### Calculated volume per atom and density for crystals of three elements

This entry covers 9 crystals of three elements. Their volume per atom and density come from r2SCAN calculations run in the unnamed code.

| crystal | structure | volume per atom (Å³) | density (g/cm³) |
|---|---|---|---|
| LiYTe2 | R3m | 37.3 | 3.90 |
| TaVS5 | Cmmm | 31.6 | 2.94 |
| Mg4Te3Se | Pm-3m | 25.0 | 4.65 |
| HfZnBi | P4/mmm | 22.8 | 10.98 |
| LaAl3Cu | I4mm | 19.6 | 4.80 |
| CrCuS2 | P-3m1 | 15.1 | 4.94 |
| Cr2Pd3Pt3 | Fmmm | 14.7 | 14.23 |
| Co2Mo3Si3 | Cmcm | 12.9 | 7.90 |
| TiMo3N4 | P-6m2 | 9.9 | 8.22 |

The highest density belongs to Cr2Pd3Pt3, and the lowest to TaVS5. The volume per atom mostly falls as the density rises. It does not hold for HfZnBi and CrCuS2. Here the crystal with the higher density, HfZnBi (10.98 g/cm³ against 4.94 g/cm³), is also the one whose volume per atom is larger (22.8 Å³ against 15.1 Å³). The atoms in HfZnBi are heavier on average than those in CrCuS2, with 151 u against 45 u. That is why HfZnBi ends up denser despite its larger volume per atom, since density is mean atomic mass over volume per atom. Cr2Pd3Pt3 and TiMo3N4 are a further exception. Cr2Pd3Pt3 has the higher density (14.23 g/cm³ against 8.22 g/cm³), yet its volume per atom is larger (14.7 Å³ against 9.9 Å³). The higher density of Cr2Pd3Pt3 comes from its heavier atoms, at 126 u on average against 49 u for TiMo3N4. This outweighs the larger volume per atom of Cr2Pd3Pt3, since density is simply mean atomic mass divided by volume per atom.